## Crystals of space group R-3m that contain oxygen, calculated elastic constant C12, volume per atom, density and elastic constant C13

Set: 14 crystals of space group R-3m that contain oxygen. Quantities: elastic constant C12, volume per atom, density and elastic constant C13. Source: SevenNet-0 calculations in SevenNet 0.13.0.

| crystal | C12 (GPa) | volume per atom (Å³) | density (g/cm³) | C13 (GPa) |
|---|---|---|---|---|
| HfVO4 | 198.29 | 10.0 | 8.099 | 207 |
| Zn2AlGa3O8 | 126.47 | 10.5 | 5.568 | 101 |
| Mg2ZnCdO4 | 114.84 | 10.8 | 5.592 | 100 |
| MgGeO2 | 51.70 | 11.1 | 4.814 | 107 |
| Zr3HfO8 | 151.52 | 11.3 | 7.133 | 185 |
| MgPtO2 | 64.92 | 11.7 | 8.904 | 77 |
| Zr2NO | 170.67 | 12.3 | 7.187 | 177 |
| Zr4C3O | 156.29 | 12.9 | 6.693 | 158 |
| Ca2Ir3O8 | 123.06 | 13.4 | 7.503 | 67 |
| LiBiO2 | 53.70 | 13.7 | 7.518 | 26 |
| Sr2Ir3O8 | 121.61 | 14.4 | 7.795 | 75 |
| InAg3O2 | 44.77 | 18.5 | 7.047 | 54 |
| Ca2TeO | 53.49 | 22.9 | 4.061 | 30 |
| RbKSn2O3 | 16.86 | 23.4 | 4.159 | 0 |

In most cases, where the elastic constant C13 is higher, the elastic constant C12 is higher. Not all pairs follow the trend. MgGeO2 has a higher elastic constant C13 than Ca2Ir3O8 (107 GPa vs. 67 GPa). Its elastic constant C12 is lower, though: 51.70 GPa vs. 123.06 GPa. These results say nothing about whether each crystal can be made. Some of the crystals are only known on paper.